## Effective electron mass and minimum direct gap of crystals of space group R-3m, calculated

We calculated effective electron mass and minimum direct gap for 10 crystals of space group R-3m. The runs used PBE in FLEUR. Results are in the table. Geometry relaxation was done with a different method, r2SCAN, before these calculations. Mean atomic mass is included for reference. It is derived from the formula alone.

```
crystal  mean atomic mass (u)  electron mass (mₑ)  minimum direct gap (eV)
YTlS2                   89.35               1.173                      2.5
LiCuCl2                 35.35               0.384                      2.1
LiAuCl2                 68.70               0.355                      1.5
NaBiSe2                 97.48               0.170                      1.3
LiAsSe2                 59.95               0.162                      1.2
Li6BiSb                 46.55               0.342                      1.2
InTlS2                  95.83               0.248                      1.2
CuRhO2                  49.61               0.538                      1.0
InCuO2                  52.59               0.493                      0.7
MgZnSe2                 61.91               0.217                      0.7
```

Knowing the minimum direct gap of a crystal in this table does not help predict its mean atomic mass.